Volume per atom and density of crystals of three elements, calculated values

Calculated values of the volume per atom and density are reported here for 8 crystals of three elements. All calculations used PBEsol as implemented in GPAW 26.7.0.

\begin{tabular}{lrrr}
\hline
crystal & structure & volume per atom (Å³) & density (g/cm³) \\
\hline
NbInSi2 & R3m & 18.528 & 5.91 \\
Hf3CN2 & C2/m & 11.739 & 13.57 \\
MgCd2Te3 & I-4m2 & 33.680 & 5.19 \\
SnBi2Te4 & I-4m2 & 34.015 & 7.30 \\
RbK5Cl6 & C2/m & 30.852 & 2.21 \\
TiSnO3 & cubic perovskite & 11.899 & 5.99 \\
CaZnF4 & Cmmm & 13.559 & 3.70 \\
MnCdTe2 & Pmmm & 24.936 & 7.03 \\
\hline
\end{tabular}

Of all entries, the volume per atom is largest for SnBi2Te4, at 34.015 Å³, and smallest for Hf3CN2, at 11.739 Å³. Within this set, the volume per atom shows no consistent dependence on the density.

The density of a crystal is obtained by dividing its mean atomic mass by its volume per atom. If mass is given in u and volume in Å³, multiplication by 1.6605 converts the result to g/cm³. Separating the table into the 3 crystals that contain tellurium and the rest gives mean values of volume per atom of 30.877 Å³ and 17.315 Å³, respectively.